Surface energy and mean nearest-neighbour distance of films with (10-11) faces

For 7 films with (10-11) faces we have calculated the surface energy and mean nearest-neighbour distance with SevenNet-l3i5+D3(BJ), and the runs were done in SevenNet. The results are tabulated below.

| crystal | crystal structure | film | surface energy (J/m²) | mean nearest-neighbour distance (Å) |
|---|---|---|---|---|
| AlGaO3(10-11) | R-3 | 8.1 Å | 2.02 | 1.8134 |
| In2O3(10-11) | R-3c | 9.1 Å | 1.66 | 2.0852 |
| BaCd2As2(10-11) | P-3m1 | 10.4 Å | 0.80 | 2.8089 |
| La2SO2(10-11) | P-3m1 | 6.2 Å | 0.77 | 2.4577 |
| KSbO3(10-11) | R-3 | 4.5 Å | 0.72 | 2.0962 |
| BeF2(10-11) | P6_222 | 13.3 Å | 0.65 | 1.5207 |
| In2S3(10-11) | R-3c | 8.2 Å | 0.23 | 2.5531 |

Surface energy and mean nearest-neighbour distance do not appear to be connected in any clear way across these crystals. For mean nearest-neighbour distance, the extremes are BaCd2As2(10-11) at 2.8089 Å and BeF2(10-11) at 1.5207 Å, the former being the largest and the latter the smallest in the set.